**A data brief on point defects in crystals that contain gallium: maximum gap near the Fermi level and defect formation energy**

For 16 point defects in crystals that contain gallium, the maximum gap near the Fermi level and defect formation energy were calculated with LDA, using VASP 6.6.1, and are listed in the table.

| crystal | crystal structure | defect | max. gap near the Fermi level (eV) | defect formation energy (eV) |
|---|---|---|---|---|
| AlGaIn2O6 | P-6m2 | O vacancy (next to 3 Al), cell of 29 atoms | 0.987 | 6.799 |
| GaN | zinc blende | N interstitial, cell of 33 atoms | 1.184 | 4.604 |
| Ga7InN8 | P3m1 | N vacancy (site 7 of 8), cell of 47 atoms | 0.947 | 4.223 |
| AlGa4As5 | Cm | As vacancy (site 3 of 5), cell of 29 atoms | 0.384 | 3.665 |
| Al4GaAs5 | Imm2 | As vacancy (next to 2 Al and 2 Ga), cell of 29 atoms | 0.532 | 3.661 |
| GaBSbAs | R3m | Ga interstitial, cell of 29 atoms | 0.520 | 3.225 |
| Ga2AsP | P-4m2 | P interstitial, cell of 33 atoms | 0.558 | 3.211 |
| Ga2InAs3 | Imm2 | As vacancy (next to 2 Ga and 2 In), cell of 29 atoms | 0.411 | 2.444 |
| Al3GaO6 | R3 | Li interstitial, cell of 41 atoms | 4.669 | 2.261 |
| GaInAsP | R3m | As vacancy, +1.5% biaxial strain in the (0001) plane, cell of 27 atoms | 0.511 | 1.974 |
| GaAlSb2 | R3m | Sb-on-Ga antisite, cell of 28 atoms | 0.329 | 1.647 |
| MgGaInO4 | R3m | In-on-Ga antisite, cell of 28 atoms | 2.113 | 1.511 |
| AlGa2InO6 | R3 | In-on-Ga antisite (site 2 of 2), cell of 40 atoms | 2.883 | 1.224 |
| Al3Ga2Sb5 | R3m | Ga-on-Al antisite (site 1 of 3), cell of 30 atoms | 0.513 | 0.045 |
| InGaZnO4 | R3m | Ga-on-Zn antisite, cell of 28 atoms | 1.401 | -0.233 |
| GaCu2BSe4 | I-4 | Ga-on-B antisite, cell of 32 atoms | 0.979 | -0.906 |

There is no clear connection between the maximum gap near the Fermi level and the defect formation energy of these crystals. The crystals the Ga interstitial in GaBSbAs and the Ga-on-Al antisite in Al3Ga2Sb5 have nearly the same maximum gap near the Fermi level (0.520 eV and 0.513 eV), but clearly different values of the defect formation energy: 3.225 eV and 0.045 eV.

The defects here carry no charge, and the energies assume exchange of atoms with the pure elements.